Calculated density of states near the Fermi level and Fermi velocity for crystals of space group I4/mmm

This table covers 12 crystals of space group I4/mmm. It shows density of states near the Fermi level and Fermi velocity. These were computed with PBEsol, using SIESTA. The structures used here come from an earlier relaxation with PBE. The mean atomic mass does not depend on the method. It follows from the formula.

```
crystal  mean atomic mass (u)  DOS within 0.2 eV of the Fermi level (states/eV per atom)  mean Fermi velocity (×10⁵ m/s)
TiCo3                   56.17                                                      1.267                            2.17
FeNi3                   57.98                                                      1.021                            2.40
Fe2Ni                   56.79                                                      0.809                            3.59
TiAu3                  159.69                                                      0.771                            3.48
WAs2                   111.23                                                      0.736                            5.06
NbPd3                  103.04                                                      0.497                            4.44
TaNi2                   99.45                                                      0.449                            4.05
Hf2Ag                  154.95                                                      0.421                            4.60
TiGa3                   64.26                                                      0.371                            5.46
NbSi2                   49.69                                                      0.314                            6.78
WGe2                   109.70                                                      0.303                            4.69
Pt2Si                  139.41                                                      0.252                           10.58
```

The density of states near the Fermi level ranges from 0.252 states/eV per atom for Pt2Si to 1.267 states/eV per atom for TiCo3. Crystals with a higher Fermi velocity mostly have a lower density of states near the Fermi level. WAs2 and TaNi2 are one exception. The Fermi velocity of WAs2 is higher (5.06 ×10⁵ m/s against 4.05 ×10⁵ m/s). But its density of states near the Fermi level is higher (0.736 states/eV per atom against 0.449 states/eV per atom).